We calculate the maximum zone-centre phonon frequency without LO shift, density and minimum optical phonon frequency of 7 crystals of space group F-43m with PBE, using CP2K, and collect the results in the table below.

| crystal | max. phonon at Γ, no LO shift (cm⁻¹) | density (g/cm³) | min. optical phonon at Γ (cm⁻¹) |
|---|---|---|---|
| KLaMgMoO6 | 812.3 | 5.2 | -193.2 |
| Li2AuSn | 333.5 | 7.8 | 109.7 |
| LiGaCdPt | 308.8 | 9.8 | 112.3 |
| LiGaAuPt | 331.0 | 12.4 | 112.6 |
| Li2AuGe | 377.9 | 7.7 | 123.1 |
| TaMnAlRh | 303.3 | 10.7 | 176.3 |
| Li2AlPd | 432.5 | 4.3 | 194.2 |

The density and the maximum zone-centre phonon frequency without LO shift run in opposite directions, with a higher density generally going with a lower maximum zone-centre phonon frequency without LO shift. The tendency does not hold for KLaMgMoO6 and Li2AlPd. With a density of 5.2 g/cm³, KLaMgMoO6 exceeds Li2AlPd (4.3 g/cm³) in this respect, but its maximum zone-centre phonon frequency without LO shift of 812.3 cm⁻¹ is higher than that of Li2AlPd, which is 432.5 cm⁻¹. Of all crystals listed, LiGaAuPt shows the highest density, at 12.4 g/cm³, while Li2AlPd shows the lowest, at 4.3 g/cm³. The table lists imaginary phonon frequencies with a negative sign. Where one appears, the structure is not stable in this form.